Here are the minimum direct gap, electron affinity and ionisation energy for 10 films that contain magnesium. All values were calculated with PBE, using CP2K. The relaxation of the structures was done separately, with r2SCAN, before these calculations.

| crystal | crystal structure | film | minimum direct gap (eV) | electron affinity (eV) | ionisation energy (eV) |
|---|---|---|---|---|---|
| MgTi2O5(001) | Cmcm | 15.0 Å | 2.588 | 4.0 | 6.14 |
| Mg4Zn3O7(001) | C2/m | 13.4 Å | 2.435 | 3.8 | 5.53 |
| MgTiO3(001) | C2/m | 12.7 Å | 2.934 | 3.7 | 6.64 |
| CaMg2Sb2(10-11) | P-3m1 | 7.1 Å | 1.161 | 3.8 | 4.98 |
| MgSiN2(11-20) | R-3m | 7.1 Å | 1.363 | 2.9 | 4.28 |
| Sr2MgWO6(100) | I4/m | 5.6 Å | 2.804 | 2.1 | 4.86 |
| KMgBi(100) | P4/nmm | 12.2 Å | 0.401 | 3.1 | 3.53 |
| MgCd2S3(010) | Imm2 | 18.4 Å | 1.913 | 4.4 | 6.32 |
| MgCdS2(11-20) | P3m1 | 6.1 Å | 2.594 | 3.7 | 6.27 |
| MgC2(001) | I4/mmm | 8.4 Å | 2.845 | 4.2 | 6.96 |

The lowest ionisation energy belongs to KMgBi(100), at 3.53 eV. The highest belongs to MgC2(001), at 6.96 eV. As a rule, a higher ionisation energy goes with a larger minimum direct gap in this table, with some exceptions. This does not hold for MgCd2S3(010) and Sr2MgWO6(100). Although MgCd2S3(010) has a higher ionisation energy, 6.32 eV against 4.86 eV, its minimum direct gap of 1.913 eV is smaller than the 2.804 eV of Sr2MgWO6(100).